For 11 point defects in crystals that contain sulfur, I give the maximum atomic spin moment and gap between filled and empty levels below. These are calculated values, obtained with r2SCAN+rVV10 as implemented in the unnamed plane-wave code. All calculations start from structures relaxed with r2SCAN.

| crystal | crystal structure | defect | max. spin moment of an atom (μB) | gap between filled and empty levels (eV) |
|---|---|---|---|---|
| Rb4Ni3Pd3S8 | C2 | Cr-doped, cell of 36 atoms | 3.219 | 0.71 |
| FePS | P2_1/c | Mn-doped, cell of 36 atoms | 1.440 | 0.44 |
| SnS | Pnma | Ni-doped, cell of 32 atoms | 1.329 | 0.33 |
| ZnGa2S4 | I-4 | Ga vacancy (site 2 of 2), cell of 34 atoms | 0.370 | 0.23 |
| Ga2S3 | Cc | Hg-doped, cell of 40 atoms | 0.351 | 0.07 |
| Mg2Cd3Se4S | Imm2 | Cd vacancy (next to 1 S and 3 Se), cell of 29 atoms | 0.336 | 0.00 |
| KBiS2 | R-3m | Bi-on-S antisite, cell of 28 atoms | 0.244 | 0.00 |
| Na2H6SeSO10 | P1 | Pb-doped, cell of 40 atoms | 0.238 | 1.54 |
| CdS | wurtzite | Au-doped, cell of 36 atoms | 0.236 | 0.00 |
| BeCd3S4 | P-43m | Sb-doped, cell of 32 atoms | 0.208 | 0.00 |
| BaLi2GeS4 | I-42m | Ba vacancy, cell of 31 atoms | 0.122 | 0.00 |

The maximum atomic spin moment is largest for Cr-doped Rb4Ni3Pd3S8 and smallest for the Ba vacancy in BaLi2GeS4, at 3.219 μB and 0.122 μB respectively. Crystals with a larger maximum atomic spin moment mostly have a larger gap between filled and empty levels as well, though not in every case. Compare the Ga vacancy in ZnGa2S4 with Pb-doped Na2H6SeSO10: the Ga vacancy in ZnGa2S4 has the larger maximum atomic spin moment (0.370 μB versus 0.238 μB), but a gap between filled and empty levels (0.23 eV) that is smaller than that of Pb-doped Na2H6SeSO10 (1.54 eV). For Pb-doped Na2H6SeSO10 and Au-doped CdS, a near match in maximum atomic spin moment (0.238 μB, 0.236 μB) comes with a clear gap in gap between filled and empty levels (1.54 eV, 0.00 eV).